**Calculated elastic constant C12, effective hole mass and density for crystals that contain phosphorus**

Here we have 16 crystals that contain phosphorus, and for each one the elastic constant C12, effective hole mass and density were calculated with r2SCAN, using VASP 6.6.1.

```
crystal            C12 (GPa)  hole mass (mₑ)  density (g/cm³)
Sr6BiPN2 (Fm-3m)       18.88           0.267              4.8
AlGa2P3 (I-4m2)        29.65           0.272              3.5
GaBP2 (P-4m2)          32.51           0.244              3.8
GaIn2SbP2 (P3m1)       39.67           0.114              5.0
MgPbP2 (I-42d)         44.32           0.214              4.6
Al4Sb3P (P-43m)        45.80           0.225              3.9
AlBSbP (P3m1)          48.27           0.265              4.1
MgGeP2 (I-42d)         51.44           0.299              3.0
GaAlP2 (R3m)           53.24           0.283              3.2
Al4SbAs2P (P-42m)      53.26           0.263              3.6
MgSiP2 (I-42d)         54.84           0.370              2.3
Al4SbAsP2 (P-42m)      56.05           0.282              3.3
BP (zinc blende)       73.57           0.267              3.0
Al4P3N (P-43m)         79.97           0.417              2.6
AlBPN (P3m1)           83.45           0.376              3.0
B3P2N (P3m1)          136.24           0.301              3.1
```

On the whole, the higher the density, the lower the elastic constant C12, as a rule rather than without fail. An exception is B3P2N: its density is higher than that of MgSiP2 (3.1 g/cm³ against 2.3 g/cm³), yet its elastic constant C12 is higher (136.24 GPa against 54.84 GPa).

If you run down the column, B3P2N has the highest elastic constant C12 at 136.24 GPa, and Sr6BiPN2 has the lowest at 18.88 GPa. Averaged over the 4 crystals that contain nitrogen, the elastic constant C12 is 79.64 GPa. For the remaining ones it is 48.55 GPa.